Calculated work function and density of states near the Fermi level of films with (11-20) faces

The work function and density of states near the Fermi level of 13 films with (11-20) faces were calculated with r2SCAN+rVV10. The program was VASP 6.6.1. The results are in the table. The structures used here come from an earlier relaxation with PBE.

```
crystal          crystal structure                   film  work function (eV)  DOS within 0.2 eV of the Fermi level (states/eV per atom)
SrAu2(11-20)                P6/mmm                  9.6 Å                 3.5                                                       0.31
CoPtO2(11-20)                 R-3m                  7.1 Å                 4.7                                                       0.40
Zr2Hf2N3(11-20)                R3m                  8.0 Å                 3.5                                                       0.46
Pd2BiSb(11-20)               P-6m2                 10.5 Å                 4.6                                                       0.48
Zr2CS(11-20)              P6_3/mmc                  6.8 Å                 3.3                                                       0.52
ZrNbN2(11-20)                P-6m2                  7.7 Å                 4.0                                                       0.56
Al3Ni(11-20)                  R-3m                  4.3 Å                 4.5                                                       0.64
TiMoN2(11-20)                P-6m2                  7.2 Å                 4.2                                                       0.65
Y2C(11-20)                       –  7 Å, Y at the surface                 2.9                                                       0.72
MgRuN2(11-20)                  R3m                  4.9 Å                 4.1                                                       0.78
TiAs(11-20)               P6_3/mmc                  7.3 Å                 4.5                                                       0.80
CrN(11-20)                 WC type                  9.4 Å                 4.7                                                       0.86
TiS(11-20)                 WC type                  4.9 Å                 3.9                                                       0.92
```

Now group the crystals. Those that contain zirconium number 3. Their work function averages 3.6 eV, against 4.2 eV for the others. In this table, knowing the work function does not tell us much about the density of states near the Fermi level.